Elastic constant C13, volume per atom and longitudinal speed of sound for a set of crystals that contain strontium

Listed below are the elastic constant C13, volume per atom and longitudinal speed of sound of 8 crystals that contain strontium. None of the values is taken from experiment: each was calculated with LDA, with SIESTA used for the runs.

| crystal | C13 (GPa) | volume per atom (Å³) | longitudinal speed of sound (km/s) |
|---|---|---|---|
| SrTiO3 (I4/mcm) | 127.50 | 11.5 | 8.0 |
| Sr2TiNbO6 (P4/mmm) | 102.64 | 12.2 | 7.9 |
| SrHfCu10 (P6/mmm) | 106.54 | 13.5 | 4.9 |
| BaSrW2O8 (I-4) | 53.55 | 14.9 | 4.2 |
| BaSrH4 (P4/mmm) | 24.17 | 17.8 | 4.3 |
| SrSi2 (R-3m) | 31.83 | 23.0 | 5.8 |
| SrPbSe2 (R-3m) | 42.53 | 28.7 | 3.8 |
| SrMg2Bi2 (P-3m1) | 22.52 | 30.4 | 3.5 |

At one end of the range lies SrTiO3, whose longitudinal speed of sound of 8.0 km/s is the highest in the table. At the other end lies SrMg2Bi2, with 3.5 km/s. Crystals with a higher longitudinal speed of sound are generally found to have a smaller volume per atom, although the trend is not followed in every case. Exceptions do occur. For SrSi2, a longitudinal speed of sound of 5.8 km/s is found together with a volume per atom of 23.0 Å³, and for BaSrW2O8, a longitudinal speed of sound of 4.2 km/s together with a volume per atom of 14.9 Å³. Thus SrSi2 has the higher longitudinal speed of sound, but its volume per atom is larger. If the crystals that contain oxygen are taken separately, 3 in number, their mean longitudinal speed of sound is found to be 6.7 km/s, compared with 4.5 km/s for the remainder.